This table brings together 16 crystals that contain potassium and their minimum direct gap and density. The numbers come from PBEsol calculations run in VASP.

| crystal | minimum direct gap (eV) | density (g/cm³) |
|---|---|---|
| KAuCl4 (P2_1/c) | 1.377 | 3.75 |
| KLaHfTiO6 (F-43m) | 2.361 | 6.57 |
| K2NaBiF6 (P4/mmm) | 3.310 | 3.77 |
| K2GaAgCl6 (Fm-3m) | 0.668 | 3.13 |
| K2CdH4 (I4/mmm) | 2.656 | 2.89 |
| KZn2BO3F2 (R32) | 3.830 | 3.08 |
| KLaHfSnO6 (P4mm) | 3.207 | 7.03 |
| K6NbAsSe8 (R3) | 1.335 | 3.47 |
| KSeCN (Pbcm) | 3.648 | 2.71 |
| K2PtF6 (P-3m1) | 2.514 | 4.83 |
| K2AuP (Cmcm) | 0.827 | 4.65 |
| RbKS (P4/nmm) | 2.159 | 2.66 |
| Cs2KBiCl6 (Fm-3m) | 3.955 | 3.40 |
| KSnP (P6_3mc) | 0.917 | 3.62 |
| KYZr2O6 (P4/mmm) | 2.948 | 4.97 |
| K2NbBiO6 (Fm-3m) | 0.492 | 5.84 |

No crystal here goes above the minimum direct gap of Cs2KBiCl6, which is 3.955 eV, or below that of K2NbBiO6, which is 0.492 eV. For these crystals, the density and the minimum direct gap appear to vary independently of each other.

Not all of these crystals are known to be makeable. Calculations like these cannot show that, and some of the crystals exist only on paper.